**Poisson's ratio and minimum direct gap of crystals of space group F-43m**

Here are Poisson's ratio and minimum direct gap for 10 crystals of space group F-43m. Every value was calculated with GFN1-xTB, using tblite 0.8.0.

```json
[
  {"crystal": "TiSi5N8", "Poisson's ratio": 0.24, "minimum direct gap (eV)": 1.51},
  {"crystal": "TiSi4GeN8", "Poisson's ratio": 0.23, "minimum direct gap (eV)": 1.59},
  {"crystal": "HfSi4GeN8", "Poisson's ratio": 0.27, "minimum direct gap (eV)": 1.80},
  {"crystal": "Si7PbC8", "Poisson's ratio": 0.24, "minimum direct gap (eV)": 1.84},
  {"crystal": "Si7SnC8", "Poisson's ratio": 0.24, "minimum direct gap (eV)": 1.91},
  {"crystal": "Si4GePbN8", "Poisson's ratio": 0.21, "minimum direct gap (eV)": 1.96},
  {"crystal": "ZrSi4GeN8", "Poisson's ratio": 0.29, "minimum direct gap (eV)": 2.03},
  {"crystal": "ZrSi5N8", "Poisson's ratio": 0.30, "minimum direct gap (eV)": 2.09},
  {"crystal": "HfSi5N8", "Poisson's ratio": 0.28, "minimum direct gap (eV)": 2.35},
  {"crystal": "Si5SnN8", "Poisson's ratio": 0.23, "minimum direct gap (eV)": 3.01}
]
```

In this table, minimum direct gap and Poisson's ratio don't appear to be related in any clear way. Of all entries, ZrSi5N8 shows the highest Poisson's ratio, 0.30, and Si4GePbN8 the lowest, 0.21. No consistent rise or fall of Poisson's ratio appears down the group: TiSi4GeN8 0.23, ZrSi4GeN8 0.29, HfSi4GeN8 0.27.